**Crystals that contain aluminium: density, formation energy and mean nearest-neighbour distance**

Below you'll find 9 crystals that contain aluminium with their density, formation energy and mean nearest-neighbour distance. These are calculated values. The method was PET-OMat-S, run in UPET. The mean atomic mass column comes straight from the formula, not from any calculation.

| crystal | structure | mean atomic mass (u) | density (g/cm³) | formation energy (eV/atom) | mean nearest-neighbour distance (Å) |
|---|---|---|---|---|---|
| AlPt3 | I4/mcm | 153 | 16.848 | −0.70 | 2.6606 |
| Al5InP6 | Cm | 36 | 2.777 | −0.55 | 2.3905 |
| AlSiP | P3m1 | 29 | 2.288 | −0.37 | 2.3464 |
| Ba2TaAlSe6 | P4/mmm | 96 | 5.905 | −1.16 | 2.7366 |
| Al4InPN6 | P3m1 | 28 | 4.026 | −0.73 | 1.8999 |
| LaMn4Al8 | I4/mmm | 44 | 4.750 | −0.33 | 2.6303 |
| AlW2 | Fmmm | 132 | 13.843 | 0.01 | 2.7021 |
| Hf3Ta3Al6C10 | P-3m1 | 62 | 8.824 | −0.48 | 2.1055 |
| TiAlAgRu | I-4m2 | 71 | 7.667 | −0.28 | 2.6718 |

The formation energy of AlW2 is the highest here, 0.01 eV/atom. The formation energy of Ba2TaAlSe6 is the lowest, −1.16 eV/atom. There is no clear link between mean nearest-neighbour distance and formation energy among these crystals.